**Tabulated density and minimum optical phonon frequency for crystals that contain copper**

Calculated values of the density and minimum optical phonon frequency are given below for 15 crystals that contain copper. They were obtained with MACE-MPA-0, using MACE 0.3.16.

```
crystal              density (g/cm³)  min. optical phonon at Γ (cm⁻¹)
MgCuSO (Pmmm)                    3.8                           −312.6
Al2CuB6 (C2/m)                   4.0                            −35.6
CaAlCuSb2 (P3m1)                 4.7                             45.3
AlCu2AgTe4 (I-42m)               5.6                             46.3
CuAgGeO3 (Pmm2)                  6.0                             36.1
MgCu6O4 (P6_3mc)                 6.1                           −107.9
AlCu2Ag (P4mm)                   7.7                            103.5
Zn2CuAuSi2 (F222)                7.9                             31.0
FeCu3 (Fm-3m)                    8.4                            155.4
CoCu2Pd3Sn6 (P-3m1)              8.6                             43.5
CoCu (Cmmm)                      8.8                            −72.3
Co2Cu3 (Immm)                    8.9                            101.4
NiCuAg4Ge2 (Pmm2)                9.0                             14.9
AlCuIr (Fmmm)                   11.2                           −140.1
CuIr (Cmmm)                     15.5                            −88.9
```

At one end of the range lies FeCu3, with a minimum optical phonon frequency of 155.4 cm⁻¹, and at the other end lies MgCuSO, with a minimum optical phonon frequency of −312.6 cm⁻¹. When the entries are compared, no systematic connection is found between the minimum optical phonon frequency and the density. Of the crystals listed, 3 contain oxygen. Their mean minimum optical phonon frequency is −128.1 cm⁻¹, against 17.0 cm⁻¹ for the others. Where a phonon frequency appears as negative in the table, an imaginary frequency is meant, and the structure is thereby shown not to be stable in this form.